Below are band gap and density of 16 crystals of space group P1 that contain phosphorus, calculated with PBEsol using the unnamed code. Mean atomic masses are from the formulas, not from the runs.

| crystal | mean atomic mass (u) | band gap (eV) | density (g/cm³) |
|---|---|---|---|
| GaIn5As2P4 | 76.46 | 0.3 | 5.019 |
| Sn4P4IBr3 | 80.45 | 0.4 | 4.733 |
| Mg2GeSnAs3P | 61.96 | 0.8 | 4.061 |
| Ga2InSb3As2P4 | 74.44 | 0.0 | 5.222 |
| Al4Ga2Sb3AsP2 | 62.46 | 0.9 | 4.195 |
| AlGaIn2AsP3 | 61.77 | 0.9 | 4.394 |
| Al3Ga3As4P2 | 54.31 | 1.3 | 4.119 |
| In4B2As5P | 73.87 | 0.0 | 5.574 |
| Nb4As3P | 78.42 | 0.0 | 7.778 |
| Ga4In2As3P3 | 68.85 | 0.6 | 4.971 |
| Si3GeP4SeO | 37.58 | 0.7 | 3.173 |
| Al3Ga2InAs4P2 | 58.07 | 1.1 | 4.251 |
| Ni4Bi3AsP4 | 88.38 | 0.0 | 8.693 |
| Mg2GeSnAsP3 | 50.97 | 1.3 | 3.527 |
| Ga2InB3As2P4 | 46.70 | 0.0 | 4.533 |
| AlGa10InAs2P10 | 54.11 | 0.5 | 4.255 |

The density of Al3Ga2InAs4P2 and AlGa10InAs2P10 is nearly the same, 4.251 g/cm³ vs 4.255 g/cm³, while the band gap is 1.1 eV vs 0.5 eV. A higher density usually goes with a smaller band gap. Al3Ga2InAs4P2 and Si3GeP4SeO go against this: Al3Ga2InAs4P2 has the higher density (4.251 g/cm³ vs 3.173 g/cm³), yet its band gap is larger (1.1 eV vs 0.7 eV).